## Maximum shift of a host atom, defect formation energy and outward shift of the neighbours of point defects in crystals that contain antimony

The table covers 8 point defects in crystals that contain antimony. Their maximum shift of a host atom, defect formation energy and outward shift of the neighbours were not measured but calculated, using PET-OMAD-S as implemented in UPET.

```json
[
  {"crystal": "Zn2BiSbO6", "crystal structure": "R-3", "defect": "Zn vacancy, cell of 39 atoms", "max. shift of a host atom (Å)": 0.3, "defect formation energy (eV)": 4.28, "mean outward shift of neighbours (Å)": 0.127},
  {"crystal": "Ga4B2SbP5", "crystal structure": "P3m1", "defect": "Ga vacancy (site 1 of 4), cell of 35 atoms", "max. shift of a host atom (Å)": 0.4, "defect formation energy (eV)": 2.31, "mean outward shift of neighbours (Å)": -0.356},
  {"crystal": "Ga6Sb3As2P", "crystal structure": "Cm", "defect": "Ga vacancy (site 6 of 6), cell of 23 atoms", "max. shift of a host atom (Å)": 0.8, "defect formation energy (eV)": 2.31, "mean outward shift of neighbours (Å)": -0.312},
  {"crystal": "In3Sb2As", "crystal structure": "P3m1", "defect": "In vacancy (next to 4 Sb), cell of 23 atoms", "max. shift of a host atom (Å)": 0.6, "defect formation energy (eV)": 2.12, "mean outward shift of neighbours (Å)": -0.520},
  {"crystal": "Al5Sb2As2P", "crystal structure": "Cm", "defect": "As-on-Al antisite (next to 3 As and 1 Sb), cell of 30 atoms", "max. shift of a host atom (Å)": 0.1, "defect formation energy (eV)": 1.86, "mean outward shift of neighbours (Å)": 0.099},
  {"crystal": "Al3In3Sb5As", "crystal structure": "Pm", "defect": "In-on-Sb antisite (site 2 of 5), cell of 24 atoms", "max. shift of a host atom (Å)": 0.1, "defect formation energy (eV)": 1.40, "mean outward shift of neighbours (Å)": -0.009},
  {"crystal": "Ga3Sb2As", "crystal structure": "Imm2", "defect": "As-on-Ga antisite (next to 2 As and 2 Sb), cell of 30 atoms", "max. shift of a host atom (Å)": 0.2, "defect formation energy (eV)": 1.37, "mean outward shift of neighbours (Å)": 0.094},
  {"crystal": "Al2GaSb3", "crystal structure": "P3m1", "defect": "Ga-on-Al antisite (site 2 of 2), cell of 24 atoms", "max. shift of a host atom (Å)": 0.0, "defect formation energy (eV)": 0.00, "mean outward shift of neighbours (Å)": -0.010}
]
```

A higher defect formation energy tended to go with a larger maximum shift of a host atom in this table. The Zn vacancy in Zn2BiSbO6 and the In vacancy in In3Sb2As did not fit this. The defect formation energy of the Zn vacancy in Zn2BiSbO6 was higher (4.28 eV against 2.12 eV), but its maximum shift of a host atom, 0.3 Å, was smaller than the 0.6 Å of the In vacancy in In3Sb2As. The maximum shift of a host atom was largest for the Ga vacancy in Ga6Sb3As2P and smallest for the Ga-on-Al antisite in Al2GaSb3, with values of 0.8 Å and 0.0 Å.

Defect energies were computed for neutral defects, with atoms exchanged with the pure elements.